## Elastic constant C12 and volume per atom in crystals that contain aluminium

With MACE-MPA-0 in MACE, we calculate the elastic constant C12 and volume per atom of 9 crystals that contain aluminium and list them below. Unlike the other columns, the mean atomic mass is not a calculated result but follows from the formula.

\begin{tabular}{lrrrr}
\hline
crystal & structure & mean atomic mass (u) & C12 (GPa) & volume per atom (Å³) \\
\hline
Ba2AlOsSe6 & Fm-3m & 96.57 & 36.69 & 25.947 \\
AlTe & rock salt & 77.29 & 8.49 & 25.384 \\
LiCr4AlS8 & F-43m & 35.60 & 67.14 & 18.117 \\
LaEuAl6Ru4 & P6/mmm & 71.42 & 79.12 & 17.971 \\
Al9AgIrRu & P4mm & 53.67 & 101.72 & 14.917 \\
TiAlCuPt & F-43m & 83.37 & 160.14 & 14.559 \\
AlNiWMo & F-43m & 91.37 & 185.20 & 14.067 \\
Cr2AlSi & P6\_3/mmc & 39.76 & 117.57 & 12.422 \\
Nb4AlN5 & R-3m & 46.86 & 228.78 & 10.492 \\
\hline
\end{tabular}

On the whole, the crystals with the larger volume per atom have the lower elastic constant C12. Compare Ba2AlOsSe6 and AlTe. The volume per atom of Ba2AlOsSe6 is larger, 25.947 Å³ against 25.384 Å³, but its elastic constant C12 is higher: 36.69 GPa against 8.49 GPa.